## Calculated density of states near the Fermi level and mean nearest-neighbour distance, crystals of space group P3m1

This entry records the density of states near the Fermi level and mean nearest-neighbour distance of 17 crystals of space group P3m1. The values came from rVV10 calculations run in the unnamed plane-wave code. Mean atomic masses were taken from the formulas, not from the calculations.

| crystal | DOS within 0.2 eV of the Fermi level (states/eV per atom) | mean nearest-neighbour distance (Å) | mean atomic mass (u) |
|---|---|---|---|
| TaSi2C3 | 0.346 | 1.873 | 45.5 |
| AlBCS | 0.287 | 1.993 | 20.5 |
| TaC | 0.684 | 2.008 | 96.5 |
| SiGe3C2 | 0.297 | 2.046 | 45.0 |
| Pt2Si3Sn2C3 | 0.286 | 2.101 | 74.8 |
| HfSi3Ge2C2 | 0.320 | 2.132 | 54.0 |
| CdGe2SnO5 | 0.095 | 2.133 | 50.7 |
| NbSi3Ge2C2 | 0.369 | 2.157 | 43.3 |
| Si3Ge2SnC2 | 0.190 | 2.165 | 46.5 |
| Nb3GeSnC3 | 0.493 | 2.203 | 63.3 |
| Si3Sn2Pb2C3 | 0.373 | 2.300 | 77.2 |
| TiWTe2S2 | 0.431 | 2.566 | 91.8 |
| PtWSe4 | 0.217 | 2.574 | 115.8 |
| TaWTeSe3 | 0.497 | 2.639 | 121.6 |
| Hf2TeS3 | 0.402 | 2.644 | 96.8 |
| ZrWTe2Se2 | 0.343 | 2.723 | 114.7 |
| HfSnTe2Se2 | 0.285 | 2.822 | 118.4 |

At the top of the range for mean nearest-neighbour distance stood HfSnTe2Se2 with 2.822 Å, and at the bottom stood TaSi2C3 with 1.873 Å. In most cases, a crystal with a larger mean nearest-neighbour distance also showed a higher mean atomic mass.

One case ran the other way: Si3Ge2SnC2, with the larger mean nearest-neighbour distance (2.165 Å against 2.008 Å for TaC), had a mean atomic mass of 46.5 u, lower than the 96.5 u of TaC. NbSi3Ge2C2 and Pt2Si3Sn2C3 also went against the trend. NbSi3Ge2C2 had the larger mean nearest-neighbour distance of the two (2.157 Å against 2.101 Å), but its mean atomic mass was lower, at 43.3 u against 74.8 u for Pt2Si3Sn2C3.